### The Young's modulus, maximum zone-centre phonon frequency without LO shift and Poisson's ratio of crystals of four elements

Here we compare 12 crystals of four elements by their Young's modulus, maximum zone-centre phonon frequency without LO shift and Poisson's ratio. The values are not measured but calculated, with PET-MAD-S 1.6+D3(BJ) in UPET 0.3.1. The column for mean atomic mass is included for comparison. It is fixed by the formula rather than obtained from the calculations.

```
crystal	Young's modulus (GPa)	mean atomic mass (u)	max. phonon at Γ, no LO shift (cm⁻¹)	Poisson's ratio
AlBAsN (P-6m2)	107.8	31.68	952.28	0.2704
YSc3Al4N8 (R-3m)	388.0	27.73	762.20	0.1981
ScGaInN3 (P3m1)	284.3	45.25	660.08	0.2885
Y6ScAlN8 (C2/m)	266.7	44.84	614.85	0.2274
TaReMo2S8 (Pmm2)	100.6	67.96	441.28	0.2102
MgScS2I (I-4m2)	47.1	52.06	369.42	0.3535
LiIn3P2Te2 (P-4m2)	50.1	83.57	362.99	0.3018
TiSn2Se2S4 (P-3m1)	57.1	63.50	352.05	0.2490
Zr2HfSe3S3 (P3m1)	58.4	77.11	321.25	0.2338
BiSb3Te3S3 (Cm)	25.5	105.32	313.08	0.3244
ZnHgSeS (R3m)	52.0	94.25	275.02	0.3525
CuBiSbCl (P3m1)	40.1	107.43	198.56	0.3050
```

By and large, the Young's modulus falls as the mean atomic mass rises in this table, so that a higher mean atomic mass usually means a lower Young's modulus. The tendency has exceptions. One is Zr2HfSe3S3, which has a higher mean atomic mass than MgScS2I (77.11 u against 52.06 u) but a Young's modulus of 58.4 GPa, higher than the 47.1 GPa of MgScS2I. Looking down the column for Young's modulus, we find the highest value for YSc3Al4N8 (388.0 GPa) and the lowest for BiSb3Te3S3 (25.5 GPa). If we separate the 4 crystals that contain nitrogen from the rest, we find a mean Young's modulus of 261.7 GPa for them and of 53.9 GPa for the others.